**Minimum direct gaps across a set of crystals that contain calcium**

For 18 crystals that contain calcium, the table gives minimum direct gaps as calculated with PBE in GPAW with local orbitals. The crystal structures were relaxed beforehand with another method, PBEsol. The mean atomic mass needs no calculation of the crystal, since the formula fixes it.

| crystal | structure | minimum direct gap (eV) | mean atomic mass (u) |
|---|---|---|---|
| CaTiO3 | Pnma | 2.35 | 27.19 |
| CaZrHfPbO6 | I-4 | 3.39 | 61.30 |
| SrCaTi2O6 | Pmm2 | 2.20 | 31.94 |
| CaCd2As2 | P-3m1 | 0.37 | 82.95 |
| CaTi2SnO6 | Pmm2 | 1.88 | 35.05 |
| CaBe2As2 | P-3m1 | 1.36 | 41.59 |
| CaCdC2O6 | R-3 | 4.40 | 27.25 |
| CaZnC2O6 | R-3 | 4.99 | 22.55 |
| CaCO3 | R-3c | 5.13 | 20.02 |
| CaCS3 | R-3c | 1.67 | 29.65 |
| CaMgZnO3 | P3m1 | 1.92 | 29.63 |
| CaMgC2O6 | R-3 | 5.49 | 18.44 |
| CaZnCd2F8 | Immm | 3.82 | 40.19 |
| CaSe3C | R-3c | 1.13 | 57.80 |
| Ba2CaWO6 | I4/m | 2.87 | 59.46 |
| Ba2CaWS6 | I4/m | 0.50 | 69.09 |
| CaTi2PbO6 | Pmm2 | 2.55 | 43.90 |
| CaZn2As2 | P-3m1 | 0.53 | 64.14 |

Of the crystals in the table, CaMgC2O6 has the largest minimum direct gap, 5.49 eV, and CaCd2As2 the smallest minimum direct gap, 0.37 eV. As a rule, a larger minimum direct gap goes with a lower mean atomic mass in this table. CaZrHfPbO6 runs against this: its minimum direct gap is larger than that of CaCS3 (3.39 eV against 1.67 eV), yet its mean atomic mass, 61.30 u, is higher than the 29.65 u of CaCS3. Taking the 3 crystals that contain arsenic as one group, their mean minimum direct gap is 0.75 eV, against 2.95 eV for the rest.